Results for films that contain calcium: ionisation energy, minimum direct gap and surface energy

We calculated ionisation energy, minimum direct gap and surface energy for 8 films that contain calcium. The method was PBEsol and the program was VASP 6.6.1. The results are collected in the table below.

| crystal | crystal structure | film | ionisation energy (eV) | minimum direct gap (eV) | surface energy (J/m²) |
|---|---|---|---|---|---|
| Ca3SnH2(110) | Cmcm | 20.7 Å | 2.92 | 0.204 | 0.889 |
| Ca2PtO4(100) | Pbam | 5.7 Å | 3.94 | 0.507 | 1.831 |
| CaCd2Sb2(10-11) | P-3m1 | 14.2 Å | 4.39 | 0.594 | 0.585 |
| CaTe(110) | rock salt | 6.7 Å | 3.94 | 0.920 | 0.739 |
| Ca2NCl(11-20) | R-3m | 9.0 Å | 2.91 | 1.212 | 1.048 |
| CaHgI2F2(11-20) | R-3m | 7.8 Å | 6.27 | 2.398 | 0.040 |
| CaLaAlO4(100) | I4mm | 7.4 Å | 4.62 | 3.206 | 1.279 |
| SrCaF4(101) | P4/mmm | 6.5 Å | 7.71 | 6.388 | 0.375 |

- The largest minimum direct gap in this set belongs to SrCaF4(101), and the smallest minimum direct gap belongs to Ca3SnH2(110). Their values are 6.388 eV and 0.204 eV.
- The ionisation energy and the minimum direct gap tend to move together. A crystal with a higher ionisation energy usually has a larger minimum direct gap as well.
- Not every pair fits. Compare Ca2PtO4(100) (ionisation energy 3.94 eV, minimum direct gap 0.507 eV) with Ca2NCl(11-20) (ionisation energy 2.91 eV, minimum direct gap 1.212 eV). The ionisation energy is higher for Ca2PtO4(100), and yet the minimum direct gap is smaller.